For 7 crystals that contain fluorine, the density and Debye temperature were calculated with PBEsol+D3 in SIESTA. The results follow. Mean atomic masses are taken from the formulas, not from the calculations.

\begin{tabular}{lrrr}
\hline
crystal & density (g/cm³) & elastic Debye temperature (K) & mean atomic mass (u) \\
\hline
KPbF3 (cubic perovskite) & 4.8 & 201.27 & 61 \\
Rb4ClF3 (Pm-3m) & 3.5 & 218.83 & 54 \\
Ag2SiF6 (Fm-3m) & 5.5 & 265.02 & 40 \\
CsNaGeF6 (F-43m) & 3.8 & 267.63 & 38 \\
CaCdF4 (Pmmn) & 4.8 & 380.75 & 38 \\
Ca4H3F5 (P-43m) & 2.7 & 525.34 & 22 \\
Ca4H7F (P-43m) & 2.0 & 580.50 & 16 \\
\hline
\end{tabular}

Crystals with a higher mean atomic mass tend to have a lower Debye temperature. Dividing the table by whether the crystals contain calcium gives 3 crystals with a mean Debye temperature of 495.53 K and a remainder with a mean of 238.19 K.